**Band gap, mean nearest-neighbour distance and lattice parameter c of selected crystals of space group P4/nmm that contain fluorine**

Here are band gap, mean nearest-neighbour distance and lattice parameter c of 8 crystals of space group P4/nmm that contain fluorine. Every number comes from an r2SCAN+D3(BJ) calculation in VASP 6.6.1.

```
crystal  band gap (eV)  mean nearest-neighbour distance (Å)   c (Å)
BaCuTeF          1.205                                 2.65   9.319
BaCuSeF          1.729                                 2.57   9.102
SrBiS2F          1.017                                 2.56  13.915
BaCuSF           1.869                                 2.51   9.018
BaPbF4           4.627                                 2.38   9.968
SrPbF4           4.623                                 2.32   9.632
BaSnF4           3.813                                 2.32  10.809
CaPbF4           4.556                                 2.28   9.497
```

Of all entries, BaPbF4 has the largest band gap, at 4.627 eV. SrBiS2F has the smallest, at 1.017 eV. Band gap and mean nearest-neighbour distance run against each other here: a larger band gap mostly comes with a smaller mean nearest-neighbour distance. BaPbF4 goes against this: its band gap is larger than that of CaPbF4 (4.627 eV against 4.556 eV), yet its mean nearest-neighbour distance is larger (2.38 Å against 2.28 Å). Mean band gap: 4.602 eV for the 3 crystals that contain lead, 1.927 eV for the remaining ones.